Calculated maximum shift of a host atom and maximum gap near the Fermi level for point defects in crystals that contain molybdenum

The table lists maximum shift of a host atom and maximum gap near the Fermi level for 13 point defects in crystals that contain molybdenum. I calculated every value with r2SCAN, running the unnamed code.

| crystal | crystal structure | defect | max. shift of a host atom (Å) | max. gap near the Fermi level (eV) |
|---|---|---|---|---|
| W2MoSeS5 | – | W vacancy (next to 5 S and 1 Se), sheet, cell of 26 atoms | 0.23 | 0.6 |
| MoBiF6 | R-3 | Mo-on-Bi antisite, cell of 32 atoms | 0.28 | 2.0 |
| MoO3 | P2_1/c | O interstitial, cell of 33 atoms | 0.80 | 1.3 |
| Li2CuWMoO8 | P1 | Li vacancy (site 2 of 2), cell of 25 atoms | 0.35 | 1.2 |
| CoMoTeO6 | – | Mo vacancy, sheet, cell of 35 atoms | 1.85 | 1.2 |
| WMoO6 | Pc | O vacancy (site 1 of 6), cell of 31 atoms | 0.35 | 1.3 |
| Ba2CaMoO6 | I4/m | Mo interstitial, cell of 31 atoms | 0.83 | 1.2 |
| MoPbO4 | I4_1/a | O vacancy, cell of 23 atoms | 0.73 | 1.5 |
| Na2MoO4 | spinel | O vacancy, cell of 27 atoms | 0.33 | 2.8 |
| WMoS4 | – | Mo-on-W antisite, sheet, cell of 36 atoms | 0.01 | 1.7 |
| NbReMoS6 | – | S vacancy (next to 1 Mo and 2 Re), sheet, cell of 26 atoms | 0.09 | 0.4 |
| KMo3Se3 | P6_3/m | Mo vacancy, cell of 27 atoms | 0.30 | 0.3 |
| Ba3SrMo4O16 | P1 | Mo vacancy (site 3 of 4), cell of 23 atoms | 2.12 | 1.4 |

Between the maximum gap near the Fermi level and the maximum shift of a host atom there is no clear connection in these results. In terms of maximum gap near the Fermi level, the range runs from 0.3 eV for the Mo vacancy in KMo3Se3 up to 2.8 eV for the O vacancy in Na2MoO4.